Using SIESTA 5.4.2 with PBE, the minimum direct gap, formation energy and effective electron mass were calculated for 16 crystals that contain fluorine, and the results are collected in the table below.

| crystal | minimum direct gap (eV) | formation energy (eV/atom) | electron mass (mₑ) |
|---|---|---|---|
| LiMgAlF6 (P-31c) | 7.48 | −3.5990 | 0.56 |
| CaF2 (fluorite) | 7.43 | −4.1075 | 0.54 |
| LuYF6 (P2/m) | 7.26 | −4.3202 | 0.54 |
| CsYF4 (R-3m) | 7.07 | −3.8001 | 0.48 |
| NaYF4 (R-3m) | 6.76 | −3.7540 | 0.56 |
| RbF (rock salt) | 5.58 | −2.8597 | 0.48 |
| Na5Br4F (I4/mmm) | 3.50 | −1.8273 | 0.38 |
| HfNF (P-1) | 2.94 | −2.6238 | 1.05 |
| LaTaN2F2 (Cmc2_1) | 2.60 | −2.3354 | 1.38 |
| Na3Ag2F5 (Immm) | 1.42 | −2.1278 | 0.51 |
| K2YTe2F (Cmmm) | 1.37 | −1.7471 | 0.34 |
| Na2YTe2F (Cmmm) | 1.26 | −1.7187 | 0.33 |
| Ga4N3F3 (C2) | 1.16 | −1.2684 | 0.18 |
| Ca2SbF (R-3m) | 0.92 | −1.8247 | 0.33 |
| AlCuF4 (Cmmm) | 0.72 | −2.5975 | 0.65 |
| CaAgOF (P4/nmm) | 0.33 | −2.0556 | 0.38 |

Among these crystals, the minimum direct gap is largest for LiMgAlF6 (7.48 eV) and smallest for CaAgOF (0.33 eV). As a rough trend, the formation energy is lower for crystals whose minimum direct gap is larger. Na5Br4F and AlCuF4 go against this tendency. Na5Br4F has the larger minimum direct gap of the two (3.50 eV against 0.72 eV), but its formation energy (−1.8273 eV/atom) is higher than that of AlCuF4 (−2.5975 eV/atom).